### Point defects in crystals that contain tellurium: maximum gap near the Fermi level and maximum atomic spin moment

The table lists the maximum gap near the Fermi level and maximum atomic spin moment of 7 point defects in crystals that contain tellurium. All values were calculated with r2SCAN+D3(BJ) in VASP.

| crystal | crystal structure | defect | max. gap near the Fermi level (eV) | max. spin moment of an atom (μB) |
|---|---|---|---|---|
| Bi2Te3 | R-3m | Mn-doped, cell of 35 atoms | 0.867 | 4.2 |
| Ga4TeSe2S | P3m1 | S-on-Ga antisite (site 3 of 4), cell of 32 atoms | 0.645 | 0.3 |
| BiSbTeSe2 | R3m | 25% Ti | 0.557 | 0.8 |
| CrSiTe3 | R-3 | Ge-doped, cell of 30 atoms | 0.556 | 3.3 |
| W2TeSe2S | P3m1 | 5.56% P | 0.409 | 0.2 |
| YSiTe3 | P-31m | Sb-doped, cell of 30 atoms | 0.391 | 0.3 |
| GaIn3TeSe3 | P3m1 | Sb-doped, cell of 32 atoms | 0.206 | 0.2 |

Compare BiSbTeSe2 with 25% Ti (maximum gap near the Fermi level 0.557 eV, maximum atomic spin moment 0.8 μB) with Ge-doped CrSiTe3 (maximum gap near the Fermi level 0.556 eV, maximum atomic spin moment 3.3 μB). The maximum gap near the Fermi level is close, the maximum atomic spin moment is clearly different. Sorting by maximum gap near the Fermi level roughly sorts by maximum atomic spin moment too. Crystals with a larger maximum gap near the Fermi level mostly have a larger maximum atomic spin moment. The trend does not hold for the S-on-Ga antisite in Ga4TeSe2S and Ge-doped CrSiTe3. Maximum gap near the Fermi level: 0.645 eV for the S-on-Ga antisite in Ga4TeSe2S, 0.556 eV for Ge-doped CrSiTe3. Maximum atomic spin moment: 0.3 μB for the S-on-Ga antisite in Ga4TeSe2S, 3.3 μB for Ge-doped CrSiTe3. So the S-on-Ga antisite in Ga4TeSe2S has the larger maximum gap near the Fermi level, but its maximum atomic spin moment is smaller.